Crystals of space group Pmn2_1: calculated minimum direct gaps

Gathered in the table are 6 crystals of space group Pmn2_1, together with their minimum direct gaps as calculated with the unnamed plane-wave code using HISS. All crystals were first relaxed at the r2SCAN level, and these structures were then used throughout. Mean atomic masses are included for reference and follow from the formulas rather than from any calculation.

```
crystal,minimum direct gap (eV),mean atomic mass (u)
B2PN,2.045,17
Al2PN,1.579,25
Ga2PN,0.789,46
ZnBeSe2,3.719,58
ZnHgSe2,1.210,106
ZnPbSe2,2.458,108
```

The largest minimum direct gap in the set belongs to ZnBeSe2 (3.719 eV), and the smallest to Ga2PN (0.789 eV). Within this table, the minimum direct gap and the mean atomic mass show no clear relation to each other.